Product of resistivity and mean free path, basal-plane Drude plasma energy and transverse speed of sound of crystals that contain tantalum, a worked exercise

Consider the following 11 crystals that contain tantalum. Their product of resistivity and mean free path, basal-plane Drude plasma energy and transverse speed of sound were calculated using the unnamed plane-wave code at the PBEsol level, and the results are given in the table.

\begin{tabular}{lrrrr}
\hline
crystal & structure & resistivity × mean free path (×10⁻¹⁶ Ω m²) & basal-plane Drude plasma energy (eV) & transverse speed of sound (km/s) \\
\hline
TaNbP2 & P4/mmm & 5.940 & 7.97 & 3.08 \\
TaMo2 & CdI2 type & 7.426 & 7.54 & 2.88 \\
TaNbN & P4/nmm & 9.201 & 6.24 & 3.08 \\
TiTaGe2 & P4mm & 9.926 & 5.95 & 2.95 \\
TaNbRu2 & P4/mmm & 7.594 & 5.87 & 2.64 \\
Hf2TaC3 & I4/mmm & 12.631 & 5.55 & 4.01 \\
Ta3MoN2 & P3m1 & 9.581 & 5.36 & 2.86 \\
TaAl2Cu & P4/mmm & 15.298 & 4.91 & 3.32 \\
TaNbN2 & P-3m1 & 15.695 & 4.81 & 4.19 \\
TaMo2CN2 & P-6m2 & 13.092 & 4.31 & 4.69 \\
TaCo2Ir & P4/mmm & 10.019 & 4.31 & 3.22 \\
\hline
\end{tabular}

The transverse speed of sound and the product of resistivity and mean free path broadly rise together: the crystals with a higher transverse speed of sound are, for the most part, those with a larger product of resistivity and mean free path. This does not hold for every pair. Although the transverse speed of sound of TaNbP2 (3.08 km/s) is higher than that of Ta3MoN2 (2.86 km/s), the product of resistivity and mean free path of TaNbP2 is smaller: 5.940 ×10⁻¹⁶ Ω m² against 9.581 ×10⁻¹⁶ Ω m². Of all the crystals listed, TaMo2CN2 has the highest transverse speed of sound (4.69 km/s) and TaNbRu2 the lowest (2.64 km/s).